Estimated Vickers hardness, density and Debye temperature of crystals of space group Cm that contain arsenic

The table lists the estimated Vickers hardness, density and Debye temperature of 16 crystals of space group Cm that contain arsenic. All values were calculated with PET-OMat-S in UPET 0.3.1.

```
crystal,estimated Vickers hardness (GPa),density (g/cm³),elastic Debye temperature (K)
AlIn2SbAs2,3.90,4.956,245
AlGaIn3As4P,4.62,4.849,279
AlGaIn2Sb3As,3.57,5.065,227
GaIn2SbAs2,3.84,5.322,234
Al3GaB2As6,7.45,4.282,412
AlIn2As2P,4.71,4.598,290
Al6Sb3As2P,4.83,3.728,326
Al2In3SbAs4,4.24,4.806,263
Ga4SbAs2P,5.56,4.920,311
Ga3In2Sb3As2,3.85,5.317,234
GaIn2As2N,5.06,5.719,285
AlGa6In5Sb9As3,3.63,5.225,226
Al2Ga6In4Sb9As3,3.80,5.123,235
AlGa2SbAs2,5.30,4.719,305
Al2Ga3InAs5P,5.59,4.495,328
Ga5InAs5P,5.40,4.960,307
```

Crystals with a higher density mostly have a lower Debye temperature. Not every pair follows the trend. For GaIn2As2N, the density is 5.719 g/cm³ and the Debye temperature is 285 K. For AlGaIn2Sb3As, they are 5.065 g/cm³ and 227 K. So GaIn2As2N has the higher density but the higher Debye temperature.

GaIn2As2N has the highest density, with 5.719 g/cm³. Al6Sb3As2P has the lowest, with 3.728 g/cm³. Group the crystals by whether they contain indium. There are 12 that do, with a mean density of 5.036 g/cm³. The others have a mean density of 4.412 g/cm³.